This table gives calculated defect formation energy and maximum shift of a host atom for 10 carbon interstitials. All values come from PET-MAD-S 1.6 calculations that we run in UPET 0.3.1.

| crystal | crystal structure | defect | defect formation energy (eV) | max. shift of a host atom (Å) |
|---|---|---|---|---|
| ZrHfMo4 | F-43m | C interstitial, cell of 25 atoms | 0.464 | 0.5 |
| CaAl2 | cubic Laves | C interstitial, cell of 25 atoms | 1.542 | 0.3 |
| Ta2NbC3 | P-3m1 | C interstitial, cell of 25 atoms | 5.114 | 0.3 |
| TaGe2 | P6_222 | C interstitial, cell of 28 atoms | 3.330 | 0.3 |
| Ti8N5 | P-4m2 | C interstitial, cell of 27 atoms | −2.469 | 2.9 |
| Mo3Ge | Pm-3n | C interstitial, cell of 33 atoms | 3.450 | 0.5 |
| Al7Mo | Pm-3 | C interstitial, cell of 33 atoms | 1.317 | 0.2 |
| HfN | rock salt | C interstitial, cell of 33 atoms | 4.235 | 1.4 |
| YSi2 | P6/mmm | C interstitial, cell of 25 atoms | 1.603 | 0.2 |
| Nb3CN2 | Amm2 | C interstitial, cell of 31 atoms | 3.925 | 0.4 |

The defect formation energy ranges from −2.469 eV for the C interstitial in Ti8N5 up to 5.114 eV for the C interstitial in Ta2NbC3. The defect formation energy does not follow the maximum shift of a host atom in any clear way here. The defects are neutral, and their energies are for atoms exchanged with the pure elements.